# Calculated density, band gap and mean nearest-neighbour distance for crystals of space group C2

For 7 crystals of space group C2, density, band gap and mean nearest-neighbour distance were calculated with PBE, using VASP. The table gives the results. The formula alone gives the mean atomic mass. It is not an output of the calculations.

| crystal | density (g/cm³) | band gap (eV) | mean atomic mass (u) | mean nearest-neighbour distance (Å) |
|---|---|---|---|---|
| Ag4SiCO6 | 4.840 | 0.74 | 47.3 | 1.685 |
| CaZrNb2O8 | 5.125 | 3.20 | 37.1 | 1.952 |
| Te5Se | 5.860 | 0.28 | 119.5 | 2.776 |
| LaTa2AlSe8 | 5.992 | 0.25 | 96.6 | 2.529 |
| V3Al3Bi2Sb | 7.828 | 0.00 | 85.9 | 2.783 |
| VCo3NiMo | 8.980 | 0.00 | 63.7 | 2.517 |
| Ta3Si5Ge | 9.329 | 0.00 | 84.0 | 2.582 |

Sorting by band gap brings out an inverse trend. A larger band gap generally means a lower density. The tendency does not always hold. For CaZrNb2O8, the band gap is larger than for Ag4SiCO6 (3.20 eV against 0.74 eV), and still its density is higher (5.125 g/cm³ against 4.840 g/cm³). Measured band gaps are usually larger than those calculated with PBE.